Listed below are 12 point defects in crystals that contain arsenic together with their distance to the site's neighbours, maximum gap near the Fermi level and change in volume per atom. These values were obtained from calculations with r2SCAN performed in the unnamed code.

| crystal | crystal structure | defect | mean distance to neighbours (Å) | max. gap near the Fermi level (eV) | change in volume (%) |
|---|---|---|---|---|---|
| AlGaInAs3 | Cm | Pb-doped, cell of 36 atoms | 2.7573 | 0.36 | 2.5 |
| AlIn5AsP5 | P3m1 | Cd-doped, cell of 48 atoms | 2.5874 | 1.03 | 0.7 |
| Ga4In3As2P5 | Cm | 16.7% Sn | 2.6052 | 0.96 | 1.1 |
| AlInAsP | R3m | Ge-doped, +3% biaxial strain in the (0001) plane, cell of 28 atoms | 2.5585 | 1.26 | 0.4 |
| Al5GaAs6 | Pmm2 | Ge-doped, cell of 48 atoms | 2.4405 | 1.51 | 0.2 |
| Ga5As2P3 | R3m | Pb-doped, cell of 30 atoms | 2.7010 | 0.89 | 3.1 |
| InAgAsCl | P3m1 | 11.1% Zn | 2.4214 | 0.74 | -1.9 |
| RbCa2AsSe | I-4m2 | Cl-doped, cell of 25 atoms | 2.7248 | 0.57 | -0.1 |
| Al7GaAs8 | P-4m2 | Mg-doped, cell of 32 atoms | 2.5640 | 1.78 | 1.0 |
| In7As4P3 | R3 | Se-doped, cell of 28 atoms | 2.7490 | 0.32 | 2.3 |
| Cu3AsS4 | Pmn2_1 | Br-doped, cell of 32 atoms | 2.6077 | 1.15 | 2.4 |
| In3AsP2 | Cm | 5.56% Ru | 2.3117 | 0.39 | -1.6 |

On the whole, the change in volume per atom increased with the distance to the site's neighbours, so that crystals with a larger distance to the site's neighbours mostly had a larger change in volume per atom. An exception to this tendency was Cl-doped RbCa2AsSe: its distance to the site's neighbours was larger than that of Mg-doped Al7GaAs8 (2.7248 Å against 2.5640 Å), yet its change in volume per atom was smaller (-0.1 % against 1.0 %).